Density and mean nearest-neighbour distance of crystals that contain iridium

The table lists the density and mean nearest-neighbour distance of 14 crystals that contain iridium, calculated with rMS-RPBEl in VASP 6.6.1.

```
crystal   structure  density (g/cm³)  mean nearest-neighbour distance (Å)
AlIrO4       I4_1md            7.853                               1.8999
GaIrO4       I4_1md            8.536                               1.9471
InIrO4       I4_1md            8.504                               1.9746
LiCoIrSi      F-43m           10.687                               2.4352
LiIr2Si     Heusler           14.528                               2.4970
RhIrMo6       P-4m2           11.877                               2.5494
RhIrMo6        Pm-3           11.879                               2.5497
IrMo3         Pm-3n           13.068                               2.5530
IrSi      CsCl type           13.851                               2.5791
TiVIrMo       F-43m           11.121                               2.6574
TiIrWMo       F-43m           14.206                               2.7024
TiTaIrMo      F-43m           13.732                               2.7281
ZrTiIrMo      F-43m           10.771                               2.7759
TaIr         P4/mmm           19.755                               2.7879
```

The values of mean nearest-neighbour distance span from 2.7879 Å for TaIr down to 1.8999 Å for AlIrO4. Most crystals with a higher density also show a larger mean nearest-neighbour distance. An exception appears when LiIr2Si is compared with ZrTiIrMo. With a density of 14.528 g/cm³ against 10.771 g/cm³, LiIr2Si has the higher density, while its mean nearest-neighbour distance (2.4970 Å) is smaller than that of ZrTiIrMo (2.7759 Å). Along the series AlIrO4 1.8999 Å, GaIrO4 1.9471 Å, InIrO4 1.9746 Å, each step down the group raises the mean nearest-neighbour distance.